The table lists the calculated lattice parameter a and band gap of 16 crystals of space group P-42m that contain oxygen, obtained at the PBE level with VASP.

```
crystal    a (Å)  band gap (eV)
ZrTiGe2O8  4.799            1.4
MgZn2SnO4  4.859            0.8
ZrTiNb2O8  5.007            0.0
CaZnCd2O4  5.020            0.9
ZrHf2GeO8  5.071            3.9
ZrHf3O8    5.087            4.4
Hf2TiVO8   5.088            0.2
Hf2TiNbO8  5.089            0.0
ZrHf2NbO8  5.089            0.0
HfSn3O8    5.090            1.6
Zr2HfGeO8  5.091            3.8
Zr3HfO8    5.111            4.1
ZrHf2SnO8  5.135            3.8
Zr2HfSnO8  5.157            3.8
Ca2ZnCdO4  5.192            1.5
Zn4TeSe2O  5.562            0.0
```

No crystal in the table exceeded the lattice parameter a of Zn4TeSe2O, which came to 5.562 Å, and none fell below the 4.799 Å of ZrTiGe2O8. Knowing the band gap of a crystal here said little about its lattice parameter a. PBE usually gives band gaps that are smaller than those found by measurement.